For 10 crystals of three elements, Debye temperature and minimum optical phonon frequency were calculated with PBEsol in VASP and are tabulated below.

```
crystal            elastic Debye temperature (K)  min. optical phonon at Γ (cm⁻¹)
CaMgTe2 (P3m1)                            115.38                            26.96
HfTiC2 (P4/nmm)                           657.67                           127.36
Ga2SiS (I-42d)                            368.98                            78.06
SrInSn (P6_3/mmc)                         209.64                            34.79
NaCoF4 (Cmmm)                             356.19                            44.30
RuSbAs (Pmn2_1)                           410.03                            95.96
Sc3InC (Pm-3m)                            534.73                           140.57
ScSbO4 (I-4)                              166.59                            58.91
Zr2CO (R-3m)                              596.03                           182.89
K2SiF6 (Fm-3m)                            269.41                            49.79
```

Crystals with a higher Debye temperature mostly have a higher minimum optical phonon frequency as well. NaCoF4 and ScSbO4 run against this trend. The Debye temperature of NaCoF4 is higher (356.19 K against 166.59 K), but its minimum optical phonon frequency is lower (44.30 cm⁻¹ against 58.91 cm⁻¹).